For 7 crystals of four elements, the table gives the effective hole mass and band gap that PBE calculations in GPAW 26.7.0 yield. A relaxation with PBEsol precedes these calculations and supplies the structures.

<table>
<tr><th>crystal</th><th>structure</th><th>hole mass (mₑ)</th><th>band gap (eV)</th></tr>
<tr><td>CsNaPb2Br6</td><td>P4/mmm</td><td>0.147</td><td>1.517</td></tr>
<tr><td>AlIn2AsP2</td><td>Imm2</td><td>0.186</td><td>1.074</td></tr>
<tr><td>Be2Cd2Te3Se</td><td>C2</td><td>0.245</td><td>1.659</td></tr>
<tr><td>AlGaIn2N4</td><td>Cm</td><td>0.315</td><td>0.700</td></tr>
<tr><td>GaInB2N4</td><td>P3m1</td><td>0.538</td><td>0.595</td></tr>
<tr><td>BaSrCdO3</td><td>Imm2</td><td>1.400</td><td>0.765</td></tr>
<tr><td>SrCaTi2O6</td><td>Imm2</td><td>1.790</td><td>2.241</td></tr>
</table>

Knowing the band gap of a crystal in this table tells us little about its effective hole mass. Of all entries, SrCaTi2O6 has the largest band gap, at 2.241 eV, and GaInB2N4 the smallest band gap, at 0.595 eV. Crystals that contain indium, 3 in this table, reach a mean band gap of 0.790 eV, while the others average 1.546 eV.

Measured band gaps are usually larger than those that PBE gives. Some of these crystals exist only on paper, and calculations like these cannot show whether all of them can be made.